Calculated band gaps for crystals of space group Cm

Table lists 8 crystals of space group Cm with band gaps, calculated with G0W0@PBE in VASP. Relaxation was done separately, with PBE. Mean atomic mass is not a calculated result. It follows from the formula.

```
crystal,band gap (eV),mean atomic mass (u)
TaNbAl2O8,5.7,38
InB2N3,3.5,30
Al5InP6,2.6,36
Ga2AsP,1.6,61
Ge2TeS,0.8,76
Sc2AlGaO6,5.4,28
InBN2,1.5,38
Al3Ga2InP6,2.1,43
```

Range of band gap: from 0.8 eV for Ge2TeS to 5.7 eV for TaNbAl2O8. Crystals with a larger band gap mostly have a lower mean atomic mass. TaNbAl2O8 vs InB2N3: the band gap of TaNbAl2O8 is larger (5.7 eV vs 3.5 eV), its mean atomic mass higher (38 u vs 30 u). Contrary to the trend.